Each of the 11 crystals of space group P4/mmm in the table has its Debye temperature, density, minimum optical phonon frequency and shear modulus listed, as calculated with PET-MAD-S 1.6 in UPET.

```
crystal	elastic Debye temperature (K)	density (g/cm³)	min. optical phonon at Γ (cm⁻¹)	shear modulus (GPa)
HfNbC2	596.34	10.43	161.05	177.72
ScH2F	522.44	1.79	-184.89	27.29
CsRbMg2F6	431.69	4.49	95.18	44.71
AlIr2W	399.59	17.35	99.15	149.39
Al5PtW2	392.33	9.58	-61.48	81.63
InH2F	363.75	3.75	79.96	27.24
TiIr2W	315.13	17.07	85.78	92.56
InAuPd2	244.87	13.03	84.28	45.75
LuIn2Ge	213.73	9.05	-43.47	29.16
VAu3	190.52	16.05	44.86	33.51
CsGeI2Br	156.76	4.57	-119.64	11.83
```

Crystals with a higher minimum optical phonon frequency mostly have a higher shear modulus as well. InH2F and Al5PtW2 go against this. The minimum optical phonon frequency is 79.96 cm⁻¹ for InH2F and -61.48 cm⁻¹ for Al5PtW2, while the shear modulus is 27.24 GPa for InH2F and 81.63 GPa for Al5PtW2, so InH2F has the lower shear modulus despite its higher minimum optical phonon frequency. No crystal here exceeds the minimum optical phonon frequency of HfNbC2, which is 161.05 cm⁻¹, and none falls below that of ScH2F, which is -184.89 cm⁻¹.

One point on the frequencies listed: a negative number marks an imaginary frequency, and that means the crystal is not stable in the structure shown.